Calculated net spin moment per atom and formation energy of crystals that contain titanium

This table contains 8 crystals that contain titanium. Their net spin moment per atom and formation energy were computed with PBEsol in GPAW 26.7.0.

| crystal | structure | net moment per atom (μB) | formation energy (eV/atom) |
|---|---|---|---|
| Ti3Fe5 | Im-3m | 0.53 | −0.3178 |
| YTi2Si2 | P-3m1 | 0.33 | −0.4315 |
| TiCo4W | Pmma | 0.23 | −0.1681 |
| TiV3Pd4Si4 | Pm | 0.18 | −0.6398 |
| TiTa2VSe8 | C2/m | 0.18 | −0.7362 |
| TiAg3 | I4/mmm | 0.12 | 0.0548 |
| ZrTi2NbO8 | I-4m2 | 0.06 | −2.9276 |
| TiAlAg6 | Pmm2 | 0.05 | −0.0163 |

With 0.0548 eV/atom, the formation energy of TiAg3 is the highest in the table. That of ZrTi2NbO8, −2.9276 eV/atom, is the lowest. Within this set, the net spin moment per atom gives no clear indication of the formation energy.